Calculations with r2SCAN in GPAW 26.7.0 give the Fermi velocity and density of states near the Fermi level of 10 crystals of four elements, collected in the table below. These values rest on structures that had already been relaxed with a different method, PBEsol. The mean atomic mass is not a result of the calculations. It follows directly from the chemical formula.

```
crystal           mean Fermi velocity (×10⁵ m/s)  DOS within 0.2 eV of the Fermi level (states/eV per atom)  mean atomic mass (u)
TaIrWMo (F-43m)                              3.8                                                       0.97                 163.2
AlNiCuRh (Pmm2)                              2.9                                                       0.81                  63.0
CrCdFeCo (F-43m)                             3.0                                                       0.61                  69.8
InFePN (Pmm2)                                4.2                                                       0.44                  53.9
GaSbAsP (Pmm2)                               5.6                                                       0.42                  74.3
InBSbAs (P3m1)                               7.9                                                       0.38                  80.6
AlBBiAs (P3m1)                               9.2                                                       0.35                  80.4
HfTiCN (P4/mmm)                              6.9                                                       0.29                  63.1
SnGeSiC (Pmm2)                               8.9                                                       0.24                  57.9
MgAgPdSn (F-43m)                            11.7                                                       0.24                  89.3
```

Looking at Fermi velocity alone, MgAgPdSn leads with 11.7 ×10⁵ m/s, and AlNiCuRh trails with 2.9 ×10⁵ m/s. Where the density of states near the Fermi level is higher, the Fermi velocity is mostly lower. TaIrWMo and AlNiCuRh go against this tendency. TaIrWMo has the higher density of states near the Fermi level (0.97 states/eV per atom against 0.81 states/eV per atom), yet its Fermi velocity is higher than that of AlNiCuRh: 3.8 ×10⁵ m/s compared with 2.9 ×10⁵ m/s.